## Calculated densities of states near the Fermi level for a set of crystals of space group C2/m

For 11 crystals of space group C2/m, the densities of states near the Fermi level listed in the table are results of calculations carried out with SIESTA 5.4.2 at the PBE level. The geometries entering these calculations stem from an earlier relaxation with LDA. Mean atomic masses are included for reference and follow from the formulas rather than from any calculation.

| crystal | DOS within 0.2 eV of the Fermi level (states/eV per atom) | mean atomic mass (u) |
|---|---|---|
| Nb2W2Mo | 0.50 | 129.89 |
| Al5In2 | 0.39 | 52.08 |
| AlCu | 0.19 | 45.26 |
| CoGe | 0.53 | 65.78 |
| Nb2W3Mo2 | 0.45 | 132.75 |
| Ni3Sn4 | 0.38 | 92.99 |
| W3Si4Ge2 | 0.11 | 89.90 |
| NiRu | 1.13 | 79.88 |
| Ni3Sn2Sb2 | 0.40 | 93.86 |
| Cr3Fe2 | 0.94 | 53.54 |
| Zr4ZnPt | 0.69 | 104.23 |

W3Si4Ge2 has the lowest density of states near the Fermi level in the table, 0.11 states/eV per atom, whereas that of NiRu, 1.13 states/eV per atom, is the highest. Within this table, the density of states near the Fermi level and the mean atomic mass show no clear relation to each other.